Results for crystals of space group P4/mmm: minimum direct gaps

Using VASP 6.6.1 with PBE0, we obtained the minimum direct gaps of 6 crystals of space group P4/mmm, listed in the table below. Before these calculations, all structures were relaxed with a different method, r2SCAN. Unlike the other columns, the mean atomic mass comes from the formula and not from the calculations.

```
crystal     mean atomic mass (u)  minimum direct gap (eV)
TiSnPb2O6                  67.70                      3.8
Ba2TiSnO6                  53.72                      5.2
Ba2ScNbO6                  50.85                      2.6
Mg2ScNbO6                  28.25                      3.8
BaSrHf2O6                  67.79                      6.3
Ba2SrHf3O9                 69.45                      6.2
```

The table shows a tendency for the minimum direct gap to rise along with the mean atomic mass. Compare TiSnPb2O6 and Ba2TiSnO6: the mean atomic mass is 67.70 u for TiSnPb2O6 and 53.72 u for Ba2TiSnO6, while the minimum direct gap is 3.8 eV and 5.2 eV. Against the tendency, the minimum direct gap of TiSnPb2O6 is smaller. At the top of the minimum direct gap range stands BaSrHf2O6 with 6.3 eV. At the bottom stands Ba2ScNbO6 with 2.6 eV. TiSnPb2O6 and BaSrHf2O6 have nearly the same mean atomic mass, 67.70 u and 67.79 u, but clearly different minimum direct gaps, 3.8 eV and 6.3 eV.